# Table: basal-plane product of resistivity and mean free path and minimum optical phonon frequency of crystals that contain molybdenum

For 14 crystals that contain molybdenum, the basal-plane product of resistivity and mean free path and minimum optical phonon frequency were calculated with PBEsol using Quantum ESPRESSO 7.5, and the results are collected in the table below.

```
crystal           basal-plane product of resistivity and mean free path (×10⁻¹⁶ Ω m²)  min. optical phonon at Γ (cm⁻¹)
NiMo (P4/mmm)                                                                   4.705                            184.8
TiTaMo (I4mm)                                                                   5.122                            138.9
NbVMo (I4mm)                                                                    5.587                            197.0
TiNbMo (I4mm)                                                                   5.596                            147.5
TiMo3 (P4/mmm)                                                                  6.305                            187.8
NbMo3 (P4/mmm)                                                                  7.388                            171.6
NbMoN (P3m1)                                                                    7.459                            131.1
NbMoSi (P3m1)                                                                   8.169                            112.8
NbMoSiC (P3m1)                                                                 12.161                            175.0
TiAl2Mo (I4/mmm)                                                               12.270                            198.1
HfMoN (P3m1)                                                                   14.182                            139.8
MoSb (WC type)                                                                 14.706                            237.2
TiTaAlMo (P4mm)                                                                22.317                            136.8
MoSiGe (I4mm)                                                                  61.848                            201.7
```

For this set of crystals, the basal-plane product of resistivity and mean free path neither rises nor falls consistently with the minimum optical phonon frequency.